Data on point defects in crystals that contain selenium: defect formation energy, gap between filled and empty levels and outward shift of the neighbours

Listed here are 10 point defects in crystals that contain selenium together with their defect formation energy, gap between filled and empty levels and outward shift of the neighbours, which were computed with r2SCAN+D3(BJ)-ATM using the unnamed code.

```
crystal      crystal structure                                             defect  defect formation energy (eV)  gap between filled and empty levels (eV)  mean outward shift of neighbours (Å)
In4SeS5                     C2                 S-on-Se antisite, cell of 40 atoms                          -0.3                                       0.8                                  -0.1
WMo3Se8                  P-6m2   W-on-Mo antisite (site 1 of 2), cell of 48 atoms                           0.4                                       1.0                                   0.0
Mg2Zn4Te5Se               P3m1  Zn-on-Mg antisite (site 1 of 2), cell of 36 atoms                           0.9                                       1.3                                  -0.1
Zr2Sn2SeS7                  Cm   Sn-on-S antisite (site 2 of 5), cell of 24 atoms                           1.5                                       0.0                                   0.1
Mo2SeS3                     Pm          S vacancy (site 1 of 3), cell of 35 atoms                           3.3                                       0.6                                   0.0
SrAgBiSe3               P2_1/m                       Bi vacancy, cell of 23 atoms                           3.5                                       0.0                                   0.0
Ga8Se5S3                  P3m1          S vacancy (site 1 of 3), cell of 47 atoms                           3.7                                       0.7                                  -0.2
Sc4SeS5                      –   S vacancy (site 1 of 5), sheet, cell of 29 atoms                           3.7                                       0.2                                   0.1
In5AgSe4S4               P-42m         In vacancy (next to 4 S), cell of 27 atoms                           4.3                                       0.0                                   0.0
ScZrAgSe4                 Imma                       Sc vacancy, cell of 27 atoms                           7.3                                       0.0                                   0.0
```

In general, a larger gap between filled and empty levels goes along with a lower defect formation energy in this set. The S vacancy in Ga8Se5S3 and the Sn-on-S antisite in Zr2Sn2SeS7 go against this: the S vacancy in Ga8Se5S3 has the larger gap between filled and empty levels of the two (0.7 eV against 0.0 eV), yet its defect formation energy is higher (3.7 eV against 1.5 eV). Taken separately, the 3 crystals that contain silver average 0.0 eV in gap between filled and empty levels, and the rest average 0.7 eV.